**Table of minimum direct gaps for crystals that contain boron**

For 15 crystals that contain boron, the minimum direct gaps were calculated with r2SCAN+rVV10 using VASP, and the results are collected in the table below. All structures were first relaxed with PBE+D3(BJ) and then used unchanged in the calculations. Unlike the other columns, the mean atomic mass requires no calculation, as it is fixed by the formula.

| crystal | minimum direct gap (eV) | mean atomic mass (u) |
|---|---|---|
| AlB5As6 (P-6m2) | 0.7 | 44.2 |
| BSbN2 (R3) | 2.9 | 40.1 |
| AlB5As3N3 (C2) | 1.8 | 29.0 |
| Al2B2AsN3 (Pmm2) | 1.2 | 24.1 |
| GaB3P2N2 (Imm2) | 2.0 | 24.0 |
| GaB3PN3 (Pmm2) | 1.8 | 21.9 |
| ScBN2 (R3) | 1.0 | 20.9 |
| GaB5P2N4 (Amm2) | 1.0 | 20.1 |
| InB7N8 (Cmm2) | 3.1 | 18.9 |
| AlBN2 (R3) | 2.6 | 16.5 |
| AlBN2 (P-3m1) | 2.7 | 16.5 |
| AlB5N6 (P-62m) | 4.0 | 13.8 |
| AlB6N7 (Fmm2) | 4.2 | 13.6 |
| AlB7N8 (Pmm2) | 3.2 | 13.4 |
| AlB7N8 (Cmm2) | 4.7 | 13.4 |

Of the crystals listed, AlB7N8 (Cmm2) has the largest minimum direct gap (4.7 eV) and AlB5As6 the smallest (0.7 eV). The minimum direct gap and the mean atomic mass broadly move in opposite directions: crystals with a larger minimum direct gap mostly show a lower mean atomic mass. The tendency does not hold for BSbN2 and GaB5P2N4. The minimum direct gap is 2.9 eV for BSbN2 and 1.0 eV for GaB5P2N4, while the mean atomic mass is 40.1 u and 20.1 u respectively, so the mean atomic mass of BSbN2 is higher. The mean minimum direct gap is 1.2 eV among the 3 crystals that contain arsenic and 2.8 eV among the rest.

Whether each of these crystals can be made is not something this type of calculation can establish, and some exist only on paper.